Crystals of the CdI2 type, density of states near the Fermi level, density and lattice parameter a

I calculated the density of states near the Fermi level, density and lattice parameter a of 9 crystals of the CdI2 type with r2SCAN+rVV10 in VASP, and the table below lists the results. Mean atomic masses follow from the formulas alone.

| crystal | DOS within 0.2 eV of the Fermi level (states/eV per atom) | mean atomic mass (u) | density (g/cm³) | a (Å) |
|---|---|---|---|---|
| WS2 | 0.4 | 82.7 | 7.59 | 3.22 |
| PdSe2 | 0.4 | 88.1 | 7.34 | 3.75 |
| PtSe2 | 0.1 | 117.7 | 9.19 | 3.73 |
| PdS2 | 0.2 | 56.8 | 5.38 | 3.56 |
| BaGe2 | 0.1 | 94.2 | 5.70 | 4.22 |
| NiSe2 | 0.4 | 72.2 | 6.62 | 3.55 |
| WMo2 | 0.5 | 125.2 | 13.30 | 4.46 |
| TiTe2 | 0.4 | 101.0 | 6.12 | 3.79 |
| Ag2F | 0.1 | 78.2 | 8.94 | 2.97 |

Crystals with a larger lattice parameter a mostly have a higher mean atomic mass as well, though not in every case. One exception is PdS2: its lattice parameter a is larger than that of WS2 (3.56 Å against 3.22 Å), yet its mean atomic mass is lower (56.8 u against 82.7 u).

BaGe2 and PtSe2 also go against the trend. BaGe2 has the larger lattice parameter a of the two (4.22 Å against 3.73 Å), but its mean atomic mass is lower than that of PtSe2 (94.2 u against 117.7 u). Going down the group in the series NiSe2 3.55 Å, PdSe2 3.75 Å, PtSe2 3.73 Å, the lattice parameter a neither rises nor falls all the way. Similar lattice parameter a, different mean atomic mass: PdSe2 has 3.75 Å and 88.1 u, PtSe2 has 3.73 Å and 117.7 u.